# The lattice parameter b and volume per atom of crystals of space group P2/m that contain sulfur

What follows is a table of 15 crystals of space group P2/m that contain sulfur, each given with its lattice parameter b and volume per atom. None of these figures was measured: they come from calculations with PBE, carried out in VASP 6.6.1.

```
crystal,b (Å),volume per atom (Å³)
Pb4TeSeS2,4.385,29.821
Sn6Se5S,4.264,27.363
MgSnPb4Se4S2,4.251,27.197
Cd4Te2SeS,4.126,25.442
Ge4Te2SeS,4.095,24.186
Cd6Se5S,4.030,23.275
Mg3Sn3Se2S4,4.013,22.747
TaSbS5,4.001,30.900
ZrHfNb2S8,3.876,18.960
Zn4Te2SeS,3.850,20.941
Na2LiAs3S6,3.767,18.564
ZnGaS2Cl,3.515,21.267
NaFe2S4,3.393,18.615
CrAgWS4,3.326,20.492
Ta2NbWS8,3.310,19.403
```

There is a general tendency for the lattice parameter b to be larger where the volume per atom is larger. One departure from the rule concerns TaSbS5 and Cd4Te2SeS. Although TaSbS5 has the larger volume per atom (30.900 Å³, compared with 25.442 Å³), its lattice parameter b of 4.001 Å is smaller than the 4.126 Å of Cd4Te2SeS.